# Band gap and cohesive energy computed for crystals of three elements

For 6 crystals of three elements we compute the band gap and cohesive energy with r2SCAN+rVV10, using the unnamed plane-wave code, and collect the results in the table below. The mean atomic mass does not come from the calculations. It follows directly from the formula.

```
crystal                 band gap (eV)  mean atomic mass (u)  cohesive energy (eV/atom)
Ge2Sb2Te5 (Cm)                    0.2                 114.1                       2.96
LiInTe2 (chalcopyrite)            1.9                  94.2                       3.07
ZnSnN2 (Pna2_1)                   0.5                  53.0                       3.84
WSeS (P-3m1)                      1.0                  98.3                       5.48
ScOF (P2_1/c)                     5.0                  26.7                       6.78
HfSiO4 (I4_1/amd)                 6.0                  45.1                       7.33
```

The band gap spans a range from 0.2 eV for Ge2Sb2Te5 to 6.0 eV for HfSiO4. As a rule, though not without exception, the crystals with the larger band gap also show the higher cohesive energy. LiInTe2 and ZnSnN2 depart from the trend. With a band gap of 1.9 eV, LiInTe2 exceeds ZnSnN2 (0.5 eV), yet the cohesive energy of LiInTe2, 3.07 eV/atom, is lower than that of ZnSnN2, 3.84 eV/atom.